Calculated electron affinity and ionisation energy of films that contain calcium

Here we summarize PBE+D3 calculations in CP2K of the electron affinity and ionisation energy for 6 films that contain calcium. We took the structures as relaxed with PBE and did not relax them again.

```
crystal          crystal structure    film  electron affinity (eV)  ionisation energy (eV)
CaZn2As2(11-20)              P-3m1   4.2 Å                    3.18                     4.7
BaCa2F6(010)                  Immm  11.7 Å                    1.88                     7.0
Ca2NF(11-20)                  R-3m   3.5 Å                    1.73                     2.6
CaGa2P2(11-20)            P6_3/mmc   7.7 Å                    3.56                     3.7
CaH2(100)                     Pnma  14.8 Å                    2.41                     5.6
CaCd2As2(11-20)              P-3m1   6.7 Å                    4.21                     4.4
```

The electron affinity and the ionisation energy do not show any clear connection across these crystals. The ionisation energy is highest for BaCa2F6(010), with 7.0 eV, and lowest for Ca2NF(11-20), with 2.6 eV.